## Crystals of space group Pmm2 that contain palladium, calculated Fermi velocity, mean nearest-neighbour distance and lattice parameter b

The Fermi velocity, mean nearest-neighbour distance and lattice parameter b below were calculated for 6 crystals of space group Pmm2 that contain palladium with LDA, using SIESTA.

\begin{tabular}{lrrr}
\hline
crystal & mean Fermi velocity (×10⁵ m/s) & mean nearest-neighbour distance (Å) & b (Å) \\
\hline
PdPtTeSe & 4.013 & 2.4863 & 3.756 \\
Co3Pd & 3.142 & 2.4481 & 4.036 \\
Ni3Pd & 1.795 & 2.4637 & 4.083 \\
MnFePdPt & 2.847 & 2.6288 & 3.638 \\
Mn3Pd & 2.279 & 2.4182 & 3.985 \\
PdPtTeS & 3.306 & 2.3914 & 3.651 \\
\hline
\end{tabular}

The lattice parameter b does not follow the mean nearest-neighbour distance in any clear way. The mean nearest-neighbour distance is largest for MnFePdPt, at 2.6288 Å, and smallest for PdPtTeS, at 2.3914 Å.